The electron affinity and minimum direct gap below are computed values. We got them with PBE in GPAW 26.7.0, for 8 films that contain rubidium.

```
crystal        crystal structure    film  electron affinity (eV)  minimum direct gap (eV)
Rb2O(11-20)                 R-3m  10.7 Å                   1.880                     0.34
RbKAu2(110)              Heusler  14.5 Å                   2.938                     0.57
Rb2SnBr6(111)              Fm-3m  12.7 Å                   4.865                     1.53
Rb2TeCl6(111)              Fm-3m  12.2 Å                   3.541                     2.82
RbH(001)               rock salt   6.0 Å                   0.569                     3.40
RbKIBr(110)               P4/mmm   7.1 Å                   1.744                     4.06
CsRbClF(110)                P4mm   9.5 Å                   1.160                     4.48
RbAsF6(11-20)                R-3   3.9 Å                   3.762                     5.39
```

The minimum direct gap doesn't tell you much about the electron affinity here. They aren't related in any clear way. Which crystal has the largest electron affinity? That's Rb2SnBr6(111), at 4.865 eV. The smallest belongs to RbH(001), at 0.569 eV.